**Effective electron mass and effective hole mass of crystals that contain aluminium**

Here are 10 crystals that contain aluminium. The columns show effective electron mass and effective hole mass. These are calculated values. The method is r2SCAN, and the program is GPAW 26.7.0. The atomic mass column needs no calculation. The formula fixes it.

<table>
<tr><th>crystal</th><th>electron mass (mₑ)</th><th>mean atomic mass (u)</th><th>hole mass (mₑ)</th></tr>
<tr><td>CsAlS2 (C2/c)</td><td>0.34</td><td>56.00</td><td>1.93</td></tr>
<tr><td>AlInHgTe2S2 (C2)</td><td>0.18</td><td>94.53</td><td>0.35</td></tr>
<tr><td>AlIn7P8 (P-42m)</td><td>0.10</td><td>67.41</td><td>0.21</td></tr>
<tr><td>ScAlInN3 (P3m1)</td><td>0.29</td><td>38.13</td><td>0.56</td></tr>
<tr><td>AlGaIn2Sb4 (I-42m)</td><td>0.04</td><td>101.67</td><td>0.09</td></tr>
<tr><td>LaLuAl2O6 (Pm)</td><td>0.57</td><td>46.38</td><td>1.70</td></tr>
<tr><td>AlBSbP (P3m1)</td><td>0.27</td><td>47.63</td><td>0.27</td></tr>
<tr><td>Sc4AlIn3N8 (Pm)</td><td>0.47</td><td>41.46</td><td>0.51</td></tr>
<tr><td>AlInO3 (P6_3/mmc)</td><td>0.29</td><td>37.96</td><td>1.47</td></tr>
<tr><td>AlGa4InSb6 (Cm)</td><td>0.03</td><td>95.94</td><td>0.07</td></tr>
</table>

The top value of the effective hole mass belongs to CsAlS2: 1.93 mₑ. The bottom value belongs to AlGa4InSb6: 0.07 mₑ. A larger effective electron mass mostly goes with a larger effective hole mass. The link is not strict. An exception is Sc4AlIn3N8 compared with AlInO3. Its effective electron mass is larger: 0.47 mₑ versus 0.29 mₑ. Its effective hole mass is smaller: 0.51 mₑ versus 1.47 mₑ.